Band gap and surface energy of films with (010) faces that contain bromine

For 13 films with (010) faces that contain bromine, the band gap and surface energy were calculated with PBEsol, using GPAW 26.7.0, and the results are collected in the following table.

```
crystal             crystal structure    film  band gap (eV)  surface energy (J/m²)
YTlBr4(010)                      Cmmm  20.9 Å           2.79                   0.03
CsRbSiI5Br(010)                  Imm2   4.0 Å           1.01                   0.10
Cs3Rb3IBr2Cl3(010)               Cmm2   8.7 Å           3.86                   0.17
LiAg2Br3(010)                    Cmmm   8.4 Å           0.83                   0.17
CsPbBr3(010)                     Pnma   6.8 Å           3.41                   0.19
In2IBr(010)                      Amm2   7.0 Å           1.36                   0.20
GaAgAsBr(010)                      Cc   8.3 Å           1.12                   0.20
RbInBr4(010)                   P2_1/c   3.6 Å           2.30                   0.24
AgBi2S3Br(010)                 P2_1/m   4.0 Å           1.41                   0.25
MnSbS2Br(010)                    C2/m   3.8 Å           1.03                   0.25
Ca2Si2As3Br3(010)                  Cm   4.1 Å           1.56                   0.27
BaSbBr(010)                      Fdd2   5.1 Å           0.93                   0.31
Li4BrCl3(010)                    C2/m   7.3 Å           4.82                   0.33
```

The band gap does not follow the surface energy in any evident way here. Of the crystals listed, Li4BrCl3(010) has the highest surface energy, 0.33 J/m², and YTlBr4(010) the lowest, 0.03 J/m². A mean surface energy of 0.15 J/m² is found for the 3 crystals that contain caesium, compared with 0.23 J/m² for the rest.